Crystals of space group P-4m2 that contain chlorine compared by lattice parameter a and band gap

What follows is a table of 12 crystals of space group P-4m2 that contain chlorine, each given with its lattice parameter a and band gap. None of these figures was measured: they come from calculations with PBE+D3(BJ), carried out in VASP.

| crystal | a (Å) | band gap (eV) |
|---|---|---|
| ZnCuCl4 | 3.64 | 0.00 |
| CuHgCl4 | 4.03 | 0.00 |
| BeCuCl4 | 3.37 | 0.00 |
| CuAgCl2 | 4.45 | 0.50 |
| HgICl | 4.35 | 0.74 |
| CaHgCl4 | 4.64 | 1.43 |
| LiAlCl4 | 4.07 | 1.83 |
| CdHgCl4 | 4.40 | 1.89 |
| ZnHgCl4 | 3.82 | 2.27 |
| MgHgCl4 | 4.02 | 2.41 |
| CdCl2 | 4.05 | 2.95 |
| MgCl2 | 3.85 | 5.00 |

The largest lattice parameter a in the table belongs to CaHgCl4 (4.64 Å), the smallest to BeCuCl4 (3.37 Å). In this table, the lattice parameter a and the band gap show no clear relation to each other.